## Calculated mean nearest-neighbour distance, band gap and formation energy for crystals that contain gallium

For 12 crystals that contain gallium, mean nearest-neighbour distance, band gap and formation energy were calculated with r2SCAN using VASP 6.6.1. The results are tabulated below.

| crystal | mean nearest-neighbour distance (Å) | band gap (eV) | formation energy (eV/atom) |
|---|---|---|---|
| Ga4AsN3 (P3m1) | 2.01 | 0.0 | -0.34 |
| GaCu6Sb (Pmm2) | 2.58 | 0.0 | 0.00 |
| GaIr (Pnma) | 2.55 | 0.0 | -0.35 |
| GaInSb2 (R-3m) | 2.92 | 0.0 | 0.01 |
| Ti2GaSi (P6_3/mmc) | 2.54 | 0.0 | -0.33 |
| GaHgTe2 (I4/mcm) | 2.84 | 0.0 | -0.15 |
| GaInTe2 (R-3m) | 3.01 | 0.0 | -0.30 |
| GaIn4As5 (I-4) | 2.55 | 0.2 | -0.40 |
| GaInBAs3 (Imm2) | 2.34 | 0.3 | -0.08 |
| YScGaN3 (P3m1) | 2.25 | 1.2 | -1.39 |
| YAl2Ga3N6 (P-4m2) | 1.96 | 2.1 | -1.08 |
| Li2AlGaSe4 (Pc) | 2.44 | 3.0 | -1.17 |

Of the crystals listed, GaInSb2 has the highest formation energy (0.01 eV/atom) and YScGaN3 the lowest formation energy (-1.39 eV/atom). Crystals with a higher formation energy mostly have a smaller band gap. An exception: the formation energy of GaInBAs3 is higher than that of GaIr (-0.08 eV/atom against -0.35 eV/atom), whereas its band gap is larger (0.3 eV against 0.0 eV). Averaged over the 3 crystals that contain nitrogen, the formation energy is -0.94 eV/atom. For the rest it is -0.31 eV/atom.